Here we collect 6 cobalt-doped crystals. For each one the table gives the change in volume per atom and distance to the site's neighbours, calculated with PBEsol using VASP.

```
crystal	crystal structure	defect	change in volume (%)	mean distance to neighbours (Å)
NiTe2	Pa-3	Co-doped, cell of 24 atoms	-0.47	2.55
AlIr	CsCl type	Co-doped, cell of 32 atoms	-0.82	2.53
SiGeSn2	P-4m2	Co-doped, cell of 32 atoms	-0.99	2.46
FeSe2	Pnnm	Co-doped, cell of 24 atoms	0.54	2.36
Si7Ge	R3m	Co-doped, cell of 32 atoms	-1.36	2.21
Si5Sn	P3m1	Co-doped, cell of 24 atoms	-2.57	2.18
```

The change in volume per atom ranges from -2.57 % for Co-doped Si5Sn up to 0.54 % for Co-doped FeSe2. On the whole, a larger change in volume per atom goes with a larger distance to the site's neighbours in this table. Expect some exceptions. Not every pair follows this. For Co-doped FeSe2 the change in volume per atom is 0.54 % and the distance to the site's neighbours is 2.36 Å. For Co-doped AlIr they are -0.82 % and 2.53 Å. So the larger change in volume per atom here comes with the smaller distance to the site's neighbours. Averaged over the 3 crystals that contain silicon, the change in volume per atom is -1.64 %, compared with -0.25 % for the rest.